Numerical results for crystals of space group P3m1 that contain oxygen: band gap, density and volume per atom

This table contains 9 crystals of space group P3m1 that contain oxygen. For each, the band gap, density and volume per atom were calculated with PBE in GPAW.

\begin{tabular}{lrrr}
\hline
crystal & band gap (eV) & density (g/cm³) & volume per atom (Å³) \\
\hline
Ba2Ti3PbO9 & 2.53 & 6.42 & 13.265 \\
SrCeO3 & 1.85 & 5.82 & 15.743 \\
CeTeO & 0.00 & 6.17 & 25.433 \\
SiC3O8 & 2.12 & 1.70 & 15.600 \\
ZrHfSiO6 & 2.48 & 7.17 & 10.140 \\
Mg2CdO3 & 1.06 & 4.23 & 13.670 \\
Cd2TeO & 0.00 & 6.10 & 25.088 \\
Zn3SnO4 & 0.20 & 5.69 & 13.826 \\
ZnHgO2 & 0.00 & 8.27 & 14.949 \\
\hline
\end{tabular}

Ordering the crystals by band gap shows that the volume per atom is generally smaller where the band gap is larger. The tendency does not hold for SrCeO3 compared with Zn3SnO4. Although the band gap of SrCeO3 is larger, at 1.85 eV against 0.20 eV, its volume per atom of 15.743 Å³ is larger than the 13.826 Å³ of Zn3SnO4. SiC3O8 and Mg2CdO3 form another exception. Of the two, SiC3O8 has the larger band gap, 2.12 eV against 1.06 eV, but its volume per atom of 15.600 Å³ is larger than the 13.670 Å³ of Mg2CdO3.